### Comparing mean nearest-neighbour distance, elastic constant C13 and elastic constant C11 across crystals of space group I4/mmm that contain oxygen

We use the chgnet package with CHGNet 0.3.0 to calculate the mean nearest-neighbour distance, elastic constant C13 and elastic constant C11 of 9 crystals of space group I4/mmm that contain oxygen. The table shows the results. The calculations leave open whether each crystal can be made. Some of them are known only on paper.

| crystal | mean nearest-neighbour distance (Å) | C13 (GPa) | C11 (GPa) |
|---|---|---|---|
| Ba2HfO4 | 2.27 | 68 | 193 |
| La2CoO4 | 2.23 | 66 | 167 |
| Ba2SnO4 | 2.26 | 66 | 156 |
| Ba2ZrO4 | 2.28 | 64 | 192 |
| Ba2TiO4 | 2.24 | 60 | 162 |
| Bi2TeO2 | 2.58 | 54 | 100 |
| K2La2V3O10 | 2.07 | 50 | 140 |
| Ba2Fe2Se2OF2 | 2.51 | 38 | 80 |
| Ba2Fe2H2Se2O | 2.49 | 38 | 95 |

As a rule, the table shows a higher elastic constant C13 for crystals whose elastic constant C11 is higher. The trend breaks for Ba2ZrO4 and Ba2SnO4. Although the elastic constant C11 of Ba2ZrO4 is higher (192 GPa, compared with 156 GPa for Ba2SnO4), the elastic constant C13 of Ba2ZrO4 is lower (64 GPa, compared with 66 GPa). The elastic constant C11 climbs steadily through the series Ba2TiO4 162 GPa, Ba2ZrO4 192 GPa, Ba2HfO4 193 GPa, in which one element moves down its group. Ba2HfO4 has the highest elastic constant C11 in the table (193 GPa), and Ba2Fe2Se2OF2 has the lowest elastic constant C11 (80 GPa).